Computed band gap and mean nearest-neighbour distance for crystals of space group Pm that contain arsenic

The following table gives band gap and mean nearest-neighbour distance for 14 crystals of space group Pm that contain arsenic. The values were obtained with rev-vdW-DF2, as implemented in VASP 6.6.1.

```
crystal       band gap (eV)  mean nearest-neighbour distance (Å)
WAsI                    0.0                                2.656
W4As4I3Br               0.0                                2.639
W2As2IBr                0.0                                2.620
Sb5As3Se12              0.5                                2.607
W4As4IBr3               0.0                                2.598
WAsBr                   0.0                                2.583
Sb3As5Se12              0.4                                2.555
Ge3SnAsS2Cl             0.5                                2.502
Ge2Sn2AsS2Cl            0.3                                2.500
AlB5As6                 0.6                                2.108
Al3B5As8                0.0                                2.081
SiAs2TeO8               1.6                                1.745
WSiAs2O8                2.1                                1.740
MoSiAs2O8               1.6                                1.732
```

The band gap and the mean nearest-neighbour distance tend to run in opposite directions: a larger band gap usually comes with a smaller mean nearest-neighbour distance. Sb5As3Se12 and Al3B5As8 run against this tendency. The band gap is 0.5 eV for Sb5As3Se12 and 0.0 eV for Al3B5As8, but the mean nearest-neighbour distance of Sb5As3Se12, 2.607 Å, is larger than that of Al3B5As8, 2.081 Å.